# Electron affinity and band gap in a set of films with (100) faces that contain sulfur

This table collects calculated electron affinity and band gap for 11 films with (100) faces that contain sulfur, obtained with PBE in Quantum ESPRESSO 7.5.

```
crystal,crystal structure,film,electron affinity (eV),band gap (eV)
AuPS4(100),I-4,16.4 Å,5.43,0.246
BaZrS3(100),Pnma,10.8 Å,4.76,1.018
Pb6SeS5(100),C2/m,6.4 Å,4.28,0.000
MnCdS2(100),Pmn2_1,4.1 Å,4.07,1.028
Al2SeS(100),Pmn2_1,7.5 Å,3.98,1.284
Zn3Te2S(100),I-4m2,6.3 Å,3.83,1.383
Zn5TeSe2S2(100),I-4m2,6.1 Å,3.74,1.463
Ba4In2Te2S5(100),P4/mbm,8.5 Å,2.86,2.035
Cs2S3(100),Cmc2_1,15.7 Å,2.76,1.421
Si3S2O4(100),–,"8 Å, S at the surface",2.12,4.504
Li2SO4(100),P2_1/c,8.1 Å,1.34,5.814
```

The band gap and the electron affinity tend to move in opposite directions: a larger band gap usually goes with a smaller electron affinity. An exception is AuPS4(100), whose band gap of 0.246 eV is larger than that of Pb6SeS5(100) (0.000 eV), while its electron affinity, 5.43 eV, is larger than that of Pb6SeS5(100), 4.28 eV. Li2SO4(100) has the largest band gap in the table, 5.814 eV, and Pb6SeS5(100) has the smallest, 0.000 eV.